# Calculated maximum gap near the Fermi level and maximum atomic spin moment in point defects in crystals that contain aluminium

Calculated maximum gap near the Fermi level and maximum atomic spin moment are given here for 12 point defects in crystals that contain aluminium. The method is LDA, and the program is CP2K 2026.2. Before these calculations, all structures were relaxed with r2SCAN.

```
crystal     crystal structure                                      defect  max. gap near the Fermi level (eV)  max. spin moment of an atom (μB)
K2NaAlF6                Fm-3m                Al vacancy, cell of 39 atoms                               5.677                               0.5
Al2O3                     R-3  Al vacancy (site 3 of 3), cell of 39 atoms                               5.390                               0.6
Al3BN4                 Cmc2_1                  Zn-doped, cell of 48 atoms                               3.562                               0.2
Al3GaO6                    R3                                    8.33% Sn                               3.144                               0.6
CaLaAlO4                 I4mm                  Zn-doped, cell of 35 atoms                               2.778                               0.1
Al2GaInO6                  R3  Al vacancy (site 1 of 2), cell of 39 atoms                               2.549                               0.5
AlBN2                    P3m1                  Ge-doped, cell of 36 atoms                               2.050                               0.4
Al4GaInN6                  Cm           Ga interstitial, cell of 25 atoms                               1.041                               0.3
Al4SeC2S                  I-4                  Sb-doped, cell of 64 atoms                               0.793                               0.5
InAlN2                   P3m1                Al vacancy, cell of 35 atoms                               0.707                               0.7
GaAlAs2                 I-42d         Ga-on-As antisite, cell of 40 atoms                               0.656                               0.0
Al2CuAsSe2              I-4m2                  Sb-doped, cell of 30 atoms                               0.376                               0.3
```

The maximum atomic spin moment ranges from 0.0 μB for the Ga-on-As antisite in GaAlAs2 to 0.7 μB for the Al vacancy in InAlN2. The maximum gap near the Fermi level does not follow the maximum atomic spin moment in any clear way here.